### Crystals of three elements: formation energy and minimum optical phonon frequency

Below are the formation energy and minimum optical phonon frequency of 14 crystals of three elements. They were calculated with PBE. The program was Quantum ESPRESSO.

| crystal | structure | formation energy (eV/atom) | min. optical phonon at Γ (cm⁻¹) |
|---|---|---|---|
| MgNi3Si | Pm-3m | 0.0237 | -149.1 |
| TiSi2C3 | P6_3mc | -0.1586 | 58.0 |
| HgCdTe2 | P3m1 | -0.2910 | 23.2 |
| Mg3ZnN | Pm-3m | -0.3147 | 140.1 |
| ZnGa2Pt | P-3m1 | -0.3276 | 80.8 |
| Ag2BrCl | P4/nmm | -0.4187 | 23.2 |
| MgCu2Se2 | P-4m2 | -0.4610 | 41.9 |
| MgCd2Se3 | I-4m2 | -0.8256 | 42.3 |
| K2PtBr6 | Fm-3m | -1.0977 | -25.9 |
| MnPbO4 | Cmmm | -1.1536 | -54.0 |
| LaYS3 | P3m1 | -2.0755 | 78.3 |
| TiWO4 | I-4m2 | -2.3588 | 117.8 |
| RbAlF4 | P4/mbm | -3.3326 | 36.1 |
| Ba3PbF8 | Pm-3m | -3.5017 | 59.4 |

No crystal in the table has a minimum optical phonon frequency above that of Mg3ZnN, which is 140.1 cm⁻¹. None has a minimum optical phonon frequency below that of MgNi3Si, which is -149.1 cm⁻¹. Knowing the formation energy of a crystal here says little about its minimum optical phonon frequency. By convention, the table reports an imaginary phonon frequency as a negative value. When such a value appears, the structure is not stable in this form.